So we have 11 point defects in crystals that contain manganese. For each, the table shows the maximum atomic spin moment and density of states near the Fermi level, calculated with PBEsol. The code was GPAW 26.7.0.

| crystal | crystal structure | defect | max. spin moment of an atom (μB) | DOS within 0.4 eV of the Fermi level (states/eV per atom) |
|---|---|---|---|---|
| Mg2Mn3AlSe8 | R-3m | Ga-doped, cell of 28 atoms | 3.68 | 0.426 |
| MnAlGe | P4/nmm | Al-on-Mn antisite, cell of 24 atoms | 1.97 | 0.512 |
| MnTe | Cmcm | I-doped, cell of 32 atoms | 3.69 | 0.578 |
| Mn2MoSi | Heusler | Mn-on-Si antisite, cell of 32 atoms | 1.31 | 0.593 |
| MnS | rock salt | 6.25% Cr | 3.79 | 0.615 |
| MnAlIn | Fmmm | 25% Ge | 1.75 | 0.644 |
| MnAuSb | half-Heusler | 25% Co | 3.97 | 0.763 |
| Mn2FeSe2S | P3m1 | Mn-on-S antisite, cell of 24 atoms | 3.71 | 0.824 |
| MnFe2Ni9 | P4/mmm | 11.1% Co | 3.02 | 0.863 |
| Mn3Pt2Mo3 | P-6m2 | 25% Ga | 1.29 | 0.870 |
| Mn2P | P-62m | Sb-doped, cell of 27 atoms | 2.69 | 0.928 |

- Compare the maximum atomic spin moment with the density of states near the Fermi level. There's no clear pattern in this table.
- Which crystal has the highest density of states near the Fermi level? That's Sb-doped Mn2P, at 0.928 states/eV per atom. The lowest belongs to Ga-doped Mg2Mn3AlSe8, at 0.426 states/eV per atom.
- The maximum atomic spin moment of the Mn-on-Si antisite in Mn2MoSi is 1.31 μB. For Mn3Pt2Mo3 with 25% Ga it's 1.29 μB. Almost the same. But the density of states near the Fermi level is 0.593 states/eV per atom for one and 0.870 states/eV per atom for the other.